# Mean nearest-neighbour distance, Fermi velocity and formation energy computed for a set of crystals of two elements

For 9 crystals of two elements, the mean nearest-neighbour distance, Fermi velocity and formation energy were calculated with MS0 in VASP and are given in the table.

```
crystal    structure  mean nearest-neighbour distance (Å)  mean Fermi velocity (×10⁵ m/s)  formation energy (eV/atom)
TaMo3          Fm-3m                               2.7473                           7.088                       -0.12
NbMo3          Fm-3m                               2.7516                           7.004                       -0.09
TiRu       CsCl type                               2.6582                           6.857                       -0.89
VMo3           Fm-3m                               2.6890                           6.707                       -0.12
TiMo3          Fm-3m                               2.7216                           5.768                       -0.11
ZrS           P4/nmm                               2.6206                           5.000                       -1.54
ZrS        NiAs type                               2.6434                           4.162                       -1.64
ZrS      zinc blende                               2.4873                           3.644                       -1.01
VRu        CsCl type                               2.5879                           3.295                       -0.33
```

The values of Fermi velocity span from 7.088 ×10⁵ m/s for TaMo3 down to 3.295 ×10⁵ m/s for VRu. Crystals with a higher Fermi velocity tend to have a larger mean nearest-neighbour distance. TiRu and TiMo3 are one exception to this tendency: TiRu has the higher Fermi velocity (6.857 ×10⁵ m/s against 5.768 ×10⁵ m/s), yet its mean nearest-neighbour distance is smaller (2.6582 Å against 2.7216 Å). The series VMo3 6.707 ×10⁵ m/s, NbMo3 7.004 ×10⁵ m/s, TaMo3 7.088 ×10⁵ m/s shows a Fermi velocity that rises with every step down the group. The mean Fermi velocity is 6.642 ×10⁵ m/s for the 4 crystals that contain molybdenum and 4.592 ×10⁵ m/s for the others.